Computed mean nearest-neighbour distance and density of crystals of three elements

The following table presents the mean nearest-neighbour distance and density of 10 crystals of three elements, as calculated with MACE-MPA-0+D3(BJ) using MACE. The mean atomic mass given in the table is not a result of the calculations. It follows directly from the chemical formula.

```
crystal	structure	mean nearest-neighbour distance (Å)	density (g/cm³)	mean atomic mass (u)
BiVO4	I4_1/a	1.8641	6.967	53.99
TaAlO4	C2/m	1.8749	6.267	45.32
Al2Ga3N5	R3m	1.9162	5.022	33.32
SrMnO3	P6_3/mmc	2.0782	5.057	38.11
MgZn3O4	R-3m	2.1341	6.022	35.56
AlCuCl4	P-42c	2.1888	2.655	38.72
CuInS2	P-4m2	2.3489	4.768	60.62
Sn2SeS3	P-3m1	2.5975	4.980	68.76
Rb2PtCl4	P4/mmm	2.6209	3.780	72.55
RbK5Cl6	C2/m	3.1222	2.155	41.14
```

The largest mean nearest-neighbour distance in the table belongs to RbK5Cl6, with 3.1222 Å. The smallest mean nearest-neighbour distance is that of BiVO4, with 1.8641 Å. The table shows a tendency for the mean nearest-neighbour distance to decrease as the density increases, such that crystals with a higher density mostly have a smaller mean nearest-neighbour distance.

A counterexample is provided by MgZn3O4 and Al2Ga3N5. With a density of 6.022 g/cm³, MgZn3O4 exceeds the 5.022 g/cm³ of Al2Ga3N5 in this respect, yet its mean nearest-neighbour distance is larger: 2.1341 Å, as opposed to 1.9162 Å for Al2Ga3N5. A further exception is found for Sn2SeS3 and AlCuCl4: Sn2SeS3 has the higher density of the two (4.980 g/cm³ against 2.655 g/cm³), yet its mean nearest-neighbour distance of 2.5975 Å is larger than that of AlCuCl4 (2.1888 Å). Although the density of SrMnO3 (5.057 g/cm³) is close to that of Sn2SeS3 (4.980 g/cm³), the two crystals differ markedly in mean nearest-neighbour distance: 2.0782 Å against 2.5975 Å.